Computed electron affinity, ionisation energy and band gap for films that contain nitrogen

This table gives calculated electron affinity, ionisation energy and band gap for 8 films that contain nitrogen. The calculations used PBEsol and were run in VASP. The crystal structures were relaxed beforehand with PBE.

\begin{tabular}{lrrrrr}
\hline
crystal & crystal structure & film & electron affinity (eV) & ionisation energy (eV) & band gap (eV) \\
\hline
NbNO(110) & I4\_1md & 5.6 Å & 4.53 & 6.43 & 1.89 \\
Sc2AlN3(10-10) & P-3m1 & 5.4 Å & 3.21 & 5.00 & 1.79 \\
Ge2N2O(010) & Cmc2\_1 & 11.7 Å & 5.06 & 6.67 & 1.61 \\
YAl2InN4(11-20) & P3m1 & 8.5 Å & 3.14 & 4.43 & 1.30 \\
ScAlN2(110) & P4/mmm & 6.5 Å & 2.49 & 3.69 & 1.20 \\
Sc2InN3(110) & I4/mmm & 9.2 Å & 3.09 & 4.14 & 1.06 \\
GeSnN2(010) & Ima2 & 3.9 Å & 4.11 & 5.00 & 0.89 \\
YN(001) & rock salt & 7.4 Å & 2.98 & 3.25 & 0.27 \\
\hline
\end{tabular}

Among these crystals, NbNO(110) shows the largest band gap (1.89 eV), while YN(001) shows the smallest (0.27 eV). Across the table, the band gap is usually larger where the ionisation energy is higher. The tendency does not hold for GeSnN2(010) and ScAlN2(110): GeSnN2(010) has the higher ionisation energy of the two, 5.00 eV against 3.69 eV, but its band gap, 0.89 eV, is smaller than that of ScAlN2(110), 1.20 eV.